## Calculated formation energy, maximum atomic spin moment and volume per atom of crystals that contain thallium

For 16 crystals that contain thallium, the formation energy, maximum atomic spin moment and volume per atom were computed at the PBE level with VASP 6.6.1. The results are collected in the table.

```json
[
  {"crystal": "TlCo22C6", "structure": "Fm-3m", "formation energy (eV/atom)": 0.24, "max. spin moment of an atom (μB)": 2.04, "volume per atom (Å³)": 9.78},
  {"crystal": "ZrCrTl", "structure": "P6_3/mmc", "formation energy (eV/atom)": 0.23, "max. spin moment of an atom (μB)": 3.26, "volume per atom (Å³)": 20.26},
  {"crystal": "SrTl4Co", "structure": "Cmcm", "formation energy (eV/atom)": 0.01, "max. spin moment of an atom (μB)": 1.01, "volume per atom (Å³)": 26.47},
  {"crystal": "Tl2NiAuBi2", "structure": "Pna2_1", "formation energy (eV/atom)": 0.02, "max. spin moment of an atom (μB)": 0.00, "volume per atom (Å³)": 26.44},
  {"crystal": "Ti4MnTl2", "structure": "I4/mcm", "formation energy (eV/atom)": -0.02, "max. spin moment of an atom (μB)": 0.00, "volume per atom (Å³)": 19.80},
  {"crystal": "YV4Tl8", "structure": "I4/mmm", "formation energy (eV/atom)": 0.34, "max. spin moment of an atom (μB)": 1.67, "volume per atom (Å³)": 22.91},
  {"crystal": "CrIn2Tl", "structure": "P4_2/mnm", "formation energy (eV/atom)": 0.21, "max. spin moment of an atom (μB)": 1.71, "volume per atom (Å³)": 23.68},
  {"crystal": "V9TlGe2", "structure": "Pmmm", "formation energy (eV/atom)": -0.10, "max. spin moment of an atom (μB)": 0.00, "volume per atom (Å³)": 14.24},
  {"crystal": "LiTl2FeF6", "structure": "P-3m1", "formation energy (eV/atom)": -2.18, "max. spin moment of an atom (μB)": 4.12, "volume per atom (Å³)": 16.29},
  {"crystal": "Zr9Mn7In12Tl2", "structure": "Fm-3m", "formation energy (eV/atom)": -0.12, "max. spin moment of an atom (μB)": 2.12, "volume per atom (Å³)": 20.53},
  {"crystal": "Y3Mn2Ga5Tl4", "structure": "Immm", "formation energy (eV/atom)": -0.17, "max. spin moment of an atom (μB)": 3.35, "volume per atom (Å³)": 21.44},
  {"crystal": "TlFe2P", "structure": "Pnma", "formation energy (eV/atom)": 0.10, "max. spin moment of an atom (μB)": 2.11, "volume per atom (Å³)": 15.16},
  {"crystal": "MnTl2CoI6", "structure": "P-3m1", "formation energy (eV/atom)": -0.46, "max. spin moment of an atom (μB)": 4.23, "volume per atom (Å³)": 37.36},
  {"crystal": "ZrTl6Co6", "structure": "Immm", "formation energy (eV/atom)": 0.39, "max. spin moment of an atom (μB)": 1.50, "volume per atom (Å³)": 17.65},
  {"crystal": "La2TlNi2", "structure": "Pbam", "formation energy (eV/atom)": -0.41, "max. spin moment of an atom (μB)": 0.00, "volume per atom (Å³)": 23.33},
  {"crystal": "TlFe2Sb2", "structure": "I4cm", "formation energy (eV/atom)": 0.27, "max. spin moment of an atom (μB)": 2.19, "volume per atom (Å³)": 21.17}
]
```

Within this set of crystals, the volume per atom shows no evident dependence on the formation energy.